# Summary of distance to the site's neighbours and change in volume per atom for point defects in crystals that contain oxygen

The table below lists the distance to the site's neighbours and change in volume per atom of 13 point defects in crystals that contain oxygen, calculated at the SevenNet-l3i5+D3(BJ) level with SevenNet.

```
crystal   crystal structure                                                              defect  mean distance to neighbours (Å)  change in volume (%)
BaCrO2               P4/mmm                                          Bi-doped, cell of 32 atoms                           2.2775                  3.03
ZrHfO4                P-4m2                        25% N, −1% biaxial strain in the (001) plane                           2.2075                 -0.29
GdTaO4                 C2/c                                                             12.5% F                           2.1864                  2.12
CdO                P4_2/mnm                                          In-doped, cell of 32 atoms                           2.1018                 -0.20
TiSnO4                 Cmmm                                          Zr-doped, cell of 24 atoms                           2.1015                  2.96
HgO                    Pnma                                           N-doped, cell of 32 atoms                           2.0727                 -1.47
LaYTa2O8                 P2                                          Nb-doped, cell of 24 atoms                           2.0555                 -0.01
ScAlO3                  R32                                                             8.33% F                           2.0431                  1.34
MgZn3O4                I222  N-doped, −1.5% biaxial strain in the (100) plane, cell of 32 atoms                           1.9621                  0.02
SrTiO3     cubic perovskite                                                             12.5% V                           1.9476                 -0.33
GaInO3             P6_3/mmc                                                              25% Ge                           1.9449                  1.20
BaTiO3                  R3m   V-doped, +1% biaxial strain in the (0001) plane, cell of 35 atoms                           1.8949                 -0.28
K2CaC2O6               R-3m                                                            12.5% Al                           1.6861                  3.05
```

The change in volume per atom ranges from -1.47 % for N-doped HgO to 3.05 % for K2CaC2O6 with 12.5% Al. For this set of crystals, knowing the change in volume per atom gives little guide to the distance to the site's neighbours. Bi-doped BaCrO2 and K2CaC2O6 with 12.5% Al have nearly the same change in volume per atom (3.03 % and 3.05 %) but clearly different distances to the site's neighbours (2.2775 Å and 1.6861 Å).